### Table of electron affinity and minimum direct gap for films with (110) faces

We calculated the electron affinity and minimum direct gap of 9 films with (110) faces with PBE0@PBE, using GPAW 26.7.0, and list them in the following table. Before the property calculations, each structure was relaxed with PBE.

```
crystal,crystal structure,film,electron affinity (eV),minimum direct gap (eV)
SnS2(110),I-42d,6.5 Å,4.31,3.4
GaInN2(110),I-42d,3.4 Å,3.67,3.3
CdS(110),zinc blende,6.3 Å,3.60,3.3
SiSe2(110),I-42d,12.1 Å,3.55,3.7
CdTe(110),zinc blende,11.7 Å,3.53,2.6
GaP(110),zinc blende,3.9 Å,3.09,3.5
InP(110),zinc blende,4.2 Å,3.01,3.2
ZnTe(110),zinc blende,10.9 Å,2.97,3.1
NaH(110),rock salt,6.8 Å,0.81,5.1
```

Knowing the minimum direct gap of a crystal here says little about its electron affinity. The largest minimum direct gap in the table belongs to NaH(110) (5.1 eV), the smallest minimum direct gap to CdTe(110) (2.6 eV).